## Calculated values of band gap and formation energy across crystals of space group I4mm that contain gallium

For 8 crystals of space group I4mm that contain gallium, we calculated the band gap and formation energy with PBE, using SIESTA, and the results are collected in the table below.

```
crystal,band gap (eV),formation energy (eV/atom)
BaGaNi2Si,0.000,-0.426
SrScGaO4,3.108,-2.661
SrLuGaO4,3.430,-2.757
Sc4Al2GaN7,0.289,-1.572
SrYGaO4,3.780,-2.829
GaIn4As4P,0.000,-0.025
SrGaNi2Si,0.000,-0.480
YTaGa6,0.000,-0.288
```

Crystals with a higher formation energy tend to have a smaller band gap. The mean band gap is 3.439 eV among the 3 crystals that contain oxygen and 0.058 eV among the rest. Calculations with PBE generally underestimate band gaps compared with measured ones.